# Net spin moment per atom and mean nearest-neighbour distance calculated for films that contain cobalt

For 10 films that contain cobalt, we calculated the net spin moment per atom and mean nearest-neighbour distance with PBE, using VASP 6.6.1. The results are collected in the table below.

```
crystal          crystal structure                    film  net moment per atom (μB)  mean nearest-neighbour distance (Å)
Co2Rh(10-10)             CdI2 type                   6.8 Å                     1.440                               2.4303
CoRh(11-20)                   R-3m                   6.6 Å                     1.327                               2.4965
CoNi3Pd2(010)                 Amm2                   3.7 Å                     0.834                               2.3889
CoPdPt2(100)                     –  9 Å, Co at the surface                     0.817                               2.6479
AlCo(10-11)                   R-3m                   7.0 Å                     0.607                               2.4225
AlCoCu(110)           half-Heusler                   3.9 Å                     0.357                               2.3899
Al2CoCuRu2(100)               Cmmm                   8.2 Å                     0.350                               2.5255
CoAs(010)                     Pnma                   5.2 Å                     0.170                               2.2696
Al2CoRh(110)                P4/mmm                   6.2 Å                     0.086                               2.4872
ScHfCo2(110)               Heusler                   4.4 Å                     0.000                               2.4981
```

The values of the net spin moment per atom span a range between ScHfCo2(110), at 0.000 μB, and Co2Rh(10-10), at 1.440 μB. The data give no clear sign that the mean nearest-neighbour distance depends on the net spin moment per atom. Averaged over the 3 crystals that contain rhodium, the net spin moment per atom is 0.951 μB. For the remaining crystals, the average is 0.448 μB.